**Electronic permittivity and c-axis lattice thermal conductivity at 300 K for a set of crystals of space group P-4m2**

The electronic permittivity and c-axis lattice thermal conductivity at 300 K of 6 crystals of space group P-4m2 are collected here. Each value is the result of a calculation with PBEsol in Quantum ESPRESSO 7.5.

| crystal | electronic relative permittivity | c-axis lattice thermal conductivity at 300 K (W/(m K)) |
|---|---|---|
| AlInP2 | 9.576 | 27.55 |
| YScN2 | 6.850 | 31.86 |
| Be2SeS | 5.776 | 70.76 |
| ScGaN2 | 6.582 | 33.14 |
| ScAlN2 | 5.927 | 56.70 |
| ScInN2 | 6.869 | 37.40 |

Where the c-axis lattice thermal conductivity at 300 K is higher, the electronic permittivity is mostly lower. Not every crystal fits. ScInN2 has the higher c-axis lattice thermal conductivity at 300 K (37.40 W/(m K), against 31.86 W/(m K) for YScN2) but the higher electronic permittivity (6.869, against 6.850). AlInP2 has the highest electronic permittivity in the table, 9.576. The lowest electronic permittivity belongs to Be2SeS, at 5.776.